Calculated minimum optical phonon frequency and band gap of crystals that contain zinc

For 9 crystals that contain zinc, the minimum optical phonon frequency and band gap were calculated with PBEsol, using CP2K. The values are collected below.

| crystal | structure | min. optical phonon at Γ (cm⁻¹) | band gap (eV) |
|---|---|---|---|
| Sr3ZnO | Pm-3m | 71.1 | 0.00 |
| ZnGeN2 | R-3m | 125.3 | 0.53 |
| Ca2ZnMoO6 | I4/m | −130.2 | 2.11 |
| ZnHgAs | half-Heusler | 70.3 | 0.00 |
| Zn4Se3S | Pm-3m | −182.9 | 0.00 |
| Zn2PbN2 | P-3m1 | −42.4 | 0.00 |
| Ba3ZnO | Pm-3m | 25.9 | 0.00 |
| ZnSnAs2 | I-42d | 53.7 | 0.00 |
| Ca3ZnO | Pm-3m | 110.9 | 0.00 |

Of the crystals in the table, ZnGeN2 has the highest minimum optical phonon frequency, 125.3 cm⁻¹, and Zn4Se3S the lowest, −182.9 cm⁻¹. In this table the minimum optical phonon frequency and the band gap show no clear relation. For Ca3ZnO 110.9 cm⁻¹, Sr3ZnO 71.1 cm⁻¹, Ba3ZnO 25.9 cm⁻¹, where one element moves down its group, the minimum optical phonon frequency goes down at each step. Negative entries in the phonon table are the usual way of writing imaginary frequencies. An imaginary frequency means the structure, as given, is not stable.